**Films that contain silicon: calculated surface energy, work function and density of states near the Fermi level**

We have now completed PBEsol calculations in GPAW 26.7.0 for 10 films that contain silicon, and the table below gives the resulting surface energy, work function and density of states near the Fermi level for each of them.

| crystal | crystal structure | film | surface energy (J/m²) | work function (eV) | DOS within 0.2 eV of the Fermi level (states/eV per atom) |
|---|---|---|---|---|---|
| ZrSi(010) | Cmcm | 9.9 Å | 2.241 | 3.3 | 0.9 |
| HfSi(010) | Pnma | 7.5 Å | 2.099 | 3.7 | 0.5 |
| NbSi2(0001) | P6_422 | 17.5 Å | 2.529 | 4.1 | 0.6 |
| TiNbSi3Ge(100) | C2 | 6.3 Å | 2.090 | 4.4 | 0.6 |
| WSiGe(110) | I4mm | 4.6 Å | 2.158 | 4.6 | 0.9 |
| Si4GeC(010) | Imm2 | 3.7 Å | 1.061 | 4.7 | 0.4 |
| Ti2Si3Ge(110) | C222_1 | 17.9 Å | 1.901 | 4.8 | 0.5 |
| W3Si4Ge2(100) | C2/m | 6.0 Å | 2.658 | 5.0 | 0.4 |
| CoNiSi4(110) | I4_1/amd | 7.5 Å | 1.768 | 5.1 | 0.4 |
| Al2CuSiN4(11-20) | P-6m2 | 7.9 Å | 1.746 | 5.1 | 0.2 |

The table suggests that a larger work function goes, more often than not, with a lower density of states near the Fermi level. The comparison between WSiGe(110) and HfSi(010) runs the other way. Although the work function of WSiGe(110) is larger, at 4.6 eV against 3.7 eV, its density of states near the Fermi level is higher, at 0.9 states/eV per atom against 0.5 states/eV per atom.